Here we compare Debye temperature, bulk modulus, longitudinal speed of sound and Poisson's ratio for 16 crystals that contain platinum. The values come from calculations with SevenNet-l3i5, run in SevenNet 0.13.0.

| crystal | structure | elastic Debye temperature (K) | bulk modulus (GPa) | longitudinal speed of sound (km/s) | Poisson's ratio |
|---|---|---|---|---|---|
| FeCo2Pt | P2/m | 363 | 217.6 | 5.1 | 0.34 |
| MnFe2Co5Pt4 | Pmmm | 369 | 212.3 | 5.0 | 0.31 |
| MnNi9Pt2 | P-3m1 | 366 | 196.3 | 5.0 | 0.34 |
| AlPt2 | P6_3/mmc | 182 | 198.2 | 3.9 | 0.43 |
| FeNiPt2 | P2/m | 298 | 240.2 | 4.7 | 0.37 |
| AlCoAgPt | P4mm | 255 | 196.6 | 4.7 | 0.41 |
| Al3NiPt | P3m1 | 349 | 152.6 | 5.4 | 0.36 |
| AlAgPtIr | P4mm | 237 | 165.0 | 4.0 | 0.38 |
| AgPt3 | Cu3Au type | 223 | 196.3 | 3.8 | 0.38 |
| Co3Pt | Cu3Au type | 405 | 205.6 | 5.2 | 0.29 |
| CoNi2Pt | Pmmm | 363 | 228.8 | 5.1 | 0.35 |
| NiPtSi | P6_3/mmc | 296 | 234.9 | 5.0 | 0.40 |
| Co2NiPtSi8 | R3m | 309 | 156.8 | 5.7 | 0.41 |
| La9Pd2Pt4 | P1 | 90 | 49.6 | 2.6 | 0.44 |
| La9Pd5Pt | P1 | 83 | 44.7 | 2.6 | 0.45 |
| FeNiPt2 | Pmmm | 311 | 182.5 | 4.3 | 0.32 |

- In most cases, the Poisson's ratio is lower when the Debye temperature is higher. This is a tendency, not a law.
- Not every crystal fits. Co2NiPtSi8 has a higher Debye temperature than AlAgPtIr (309 K against 237 K), but a higher Poisson's ratio (0.41 against 0.38).
- The same happens with CoNi2Pt and FeNiPt2 (Pmmm). Here CoNi2Pt has a higher Debye temperature (363 K, compared with 311 K for FeNiPt2 (Pmmm)). Its Poisson's ratio, however, is higher. The values are 0.35 for CoNi2Pt and 0.32 for FeNiPt2 (Pmmm).
- Compare the two ends. La9Pd5Pt shows the highest Poisson's ratio, 0.45. Co3Pt shows the lowest Poisson's ratio, 0.29.